# Minimum direct gap and electron affinity calculated for films that contain zinc

This table reports the minimum direct gap and electron affinity of 9 films that contain zinc, calculated with PBE+D3(BJ) using SIESTA 5.4.2. Before these calculations, the structures had been relaxed with PBEsol.

| crystal | crystal structure | film | minimum direct gap (eV) | electron affinity (eV) |
|---|---|---|---|---|
| MgZn3S4(100) | Pmn2_1 | 9.6 Å | 3.14 | 2.9 |
| MgZnO2(11-20) | R3m | 4.9 Å | 2.35 | 2.9 |
| MgZnSeS(11-20) | R3m | 4.0 Å | 3.07 | 3.0 |
| ZnTe(10-10) | wurtzite | 11.1 Å | 2.01 | 3.1 |
| Mg3ZnSe4(11-20) | R-3m | 9.6 Å | 0.76 | 3.9 |
| ZnGa2S4(101) | I-42m | 13.9 Å | 2.13 | 3.9 |
| MgZn2CdO4(010) | Cm | 6.6 Å | 1.60 | 4.2 |
| ZnCdHg4Se6(010) | Cm | 12.8 Å | 0.79 | 4.7 |
| ZnSnO3(001) | C2/m | 5.9 Å | 2.10 | 5.3 |

Moving to entries with a larger electron affinity, one usually finds that the minimum direct gap is smaller. Compared with Mg3ZnSe4(11-20), ZnSnO3(001) has a larger electron affinity (5.3 eV vs. 3.9 eV) and still a larger minimum direct gap (2.10 eV vs. 0.76 eV), contrary to the trend.